Calculations with r2SCAN+rVV10 in the unnamed code give the ionisation energy, electron affinity and band gap of the 10 films that contain strontium listed here.

\begin{tabular}{lrrrrr}
\hline
crystal & crystal structure & film & ionisation energy (eV) & electron affinity (eV) & band gap (eV) \\
\hline
Sr2FeO3(010) & Immm & 7.6 Å & 2.18 & 1.736 & 0.447 \\
BaSrCa2Sb2O(100) & I4mm & 4.8 Å & 2.45 & 1.568 & 0.878 \\
Sr3SiO(100) & Pnma & 3.5 Å & 2.55 & 2.321 & 0.225 \\
Sr2Ca2BiSbO(100) & I4mm & 4.8 Å & 3.11 & 2.426 & 0.682 \\
SrCaCu2P2(11-20) & P-3m1 & 8.0 Å & 3.49 & 2.588 & 0.905 \\
SrNiO3(10-10) & P6\_3mc & 13.9 Å & 4.49 & 2.893 & 1.597 \\
SrAlGaSe4(101) & P4/nbm & 12.0 Å & 6.00 & 3.696 & 2.307 \\
SrW2O6(010) & C2/m & 17.6 Å & 6.25 & 4.616 & 1.637 \\
SrTa2O6(11-20) & P-31m & 10.6 Å & 8.02 & 3.341 & 4.678 \\
SrGeF6(001) & Fm-3m & 12.6 Å & 9.20 & 2.374 & 6.828 \\
\hline
\end{tabular}

Crystals with a larger band gap tend to have a higher ionisation energy as well. One counterexample is Sr2FeO3(010), whose band gap of 0.447 eV is larger than that of Sr3SiO(100) (0.225 eV), although its ionisation energy, 2.18 eV, is lower than the 2.55 eV of Sr3SiO(100).

Among these crystals, the ionisation energy is highest for SrGeF6(001) and lowest for Sr2FeO3(010), at 9.20 eV and 2.18 eV respectively. Taking the 3 crystals that contain calcium as a group, their mean ionisation energy is 3.02 eV. The remaining crystals average 5.53 eV.